**Results for crystals of space group C2/m: effective electron mass and effective hole mass**

For 20 crystals of space group C2/m, I calculated the effective electron mass and effective hole mass with PBEsol in VASP 6.6.1, and the results are in the table below.

```
crystal        electron mass (mₑ)  hole mass (mₑ)
Li7InO4                     0.694             3.5
LuScSi2O7                   2.189             3.2
LuYSi2O7                    0.483             2.7
K4CuAgP2                    0.377             1.9
Zr2SiGeO8                   0.433             1.7
Mg2ZnHg3O6                  0.426             1.7
RbK5Cl6                     0.433             1.6
K4AgAuAs2                   0.309             1.6
Ga2Si2O7                    0.372             1.5
Zr3Si2O10                   1.365             1.5
SiGe3O8                     0.287             1.3
CdBiS2I                     0.274             0.8
LaAlAg2O4                   0.430             0.8
Na6I5Cl                     0.282             0.8
GaInSe3                     0.278             0.5
La2Sc8AlInN12               0.362             0.5
Sc2AlN3                     0.266             0.4
Ca2Mg4Te3S3                 0.416             0.4
BiS2                        0.346             0.3
BaYbMg4Bi4                  0.029             0.1
```

Broadly speaking, a crystal with a larger effective electron mass also has a larger effective hole mass, but the pattern is not strict. Compare Ca2Mg4Te3S3 with SiGe3O8. The effective electron mass of Ca2Mg4Te3S3 is larger (0.416 mₑ against 0.287 mₑ), and still its effective hole mass of 0.4 mₑ is smaller than that of SiGe3O8, which is 1.3 mₑ. Looking at effective hole mass, Li7InO4 comes out highest at 3.5 mₑ and BaYbMg4Bi4 lowest at 0.1 mₑ.